## Sulfur vacancies in crystals that contain sulfur and their defect formation energy, maximum shift of a host atom and density of states near the Fermi level

Here we collect the defect formation energy, maximum shift of a host atom and density of states near the Fermi level of 6 sulfur vacancies in crystals that contain sulfur. The values come from calculations with optB88-vdW, run in CP2K.

```
crystal   crystal structure                                                      defect  defect formation energy (eV)  max. shift of a host atom (Å)  DOS within 0.4 eV of the Fermi level (states/eV per atom)
ReMo3S8                Pmm2                   S vacancy (site 4 of 4), cell of 23 atoms                           2.1                            0.2                                                       0.24
Pt3Se4S2               P3m1                   S vacancy (site 1 of 2), cell of 35 atoms                           2.1                            0.2                                                       0.26
Ta2WMoS8               Pmm2         S vacancy (next to 1 Mo and 2 Ta), cell of 23 atoms                           3.4                            0.1                                                       0.41
TaWMoS6                   –  S vacancy (next to 1 Mo and 2 Ta), sheet, cell of 26 atoms                           3.4                            0.1                                                       0.40
NbSnS4                P-3m1                  S vacancy (next to 3 Nb), cell of 23 atoms                           2.5                            0.4                                                       0.31
TaSn4S10              P-3m1                   S vacancy (site 3 of 5), cell of 44 atoms                           2.1                            0.1                                                       0.28
```

In this table, the density of states near the Fermi level of the S vacancy in Ta2WMoS8 is the highest, at 0.41 states/eV per atom. That of the S vacancy in ReMo3S8 is the lowest, at 0.24 states/eV per atom. The density of states near the Fermi level and the defect formation energy tend to rise together. A higher density of states near the Fermi level usually goes with a higher defect formation energy. Crystals that contain tantalum number 3. On average their density of states near the Fermi level is 0.36 states/eV per atom, against 0.27 states/eV per atom for the others. The defects are neutral. Their energies are for atoms exchanged with the pure elements.